**Table of mean nearest-neighbour distance, transverse speed of sound and Young's modulus for crystals that contain molybdenum**

This table gives the mean nearest-neighbour distance, transverse speed of sound and Young's modulus of 16 crystals that contain molybdenum as calculated with SevenNet-0 in SevenNet.

```
crystal,mean nearest-neighbour distance (Å),transverse speed of sound (km/s),Young's modulus (GPa)
Ti2MoGe2 (P4/mbm),2.572,2.52,122.2
VAl2Mo5 (P-4m2),2.539,3.14,211.6
W5Mo3 (P2),2.703,1.25,71.0
TiTaMo (I4mm),2.771,1.72,90.0
Nb3Mo2CN4 (Amm2),2.225,3.94,335.8
Hf2Ti2MoN5 (R3m),2.175,2.83,212.3
Co2Ru3Mo3 (R32),2.462,2.45,176.6
TaMo (CsCl type),2.802,1.76,119.5
AlCo2Mo (P4/mmm),2.523,2.22,109.9
TaCo3Ru3Mo (P-4m2),2.642,1.68,93.9
TaW3Mo2 (Amm2),2.725,1.45,95.1
WMoN2 (Pmm2),2.183,2.71,248.1
TaV2MoO8 (Cm),1.926,2.48,89.5
NbMoN2 (Pmm2),2.211,3.69,302.5
NbMo3 (P-1),2.719,2.03,112.2
Ti2Mo2SiC3 (P6_3/mmc),2.194,2.95,149.8
```

Of all crystals in the table, TaMo has the largest mean nearest-neighbour distance, at 2.802 Å, and TaV2MoO8 the smallest, at 1.926 Å. Crystals with a higher transverse speed of sound tend to have a smaller mean nearest-neighbour distance. The tendency does not hold for VAl2Mo5 compared with TaV2MoO8. With 3.14 km/s its transverse speed of sound is higher than the 2.48 km/s of TaV2MoO8, while its mean nearest-neighbour distance of 2.539 Å is larger than 1.926 Å.